Listed here are 8 crystals that contain carbon together with their mean nearest-neighbour distance and density. The values were computed with PBEsol in GPAW.

```
crystal     structure  mean nearest-neighbour distance (Å)  density (g/cm³)
SrScB4C4         P4/m                                 1.75              3.7
NbSi3Ge2C2       Amm2                                 2.04              4.6
Ta3CN2           Pmm2                                 2.09             14.1
Ti3VC4         I4/mmm                                 2.12              5.2
Ge2SnC            R3m                                 2.17              5.9
TaWCN            P3m1                                 2.20             15.4
HfTa3WC5         Imm2                                 2.21             14.5
ZrTaC2         P4/nmm                                 2.22             10.5
```

In general, the density is higher where the mean nearest-neighbour distance is larger. An exception is found in Ge2SnC and Ta3CN2: the mean nearest-neighbour distance of Ge2SnC is larger (2.17 Å against 2.09 Å), but its density of 5.9 g/cm³ is lower than the 14.1 g/cm³ of Ta3CN2. The largest mean nearest-neighbour distance in the table is that of ZrTaC2, at 2.22 Å, and the smallest is that of SrScB4C4, at 1.75 Å.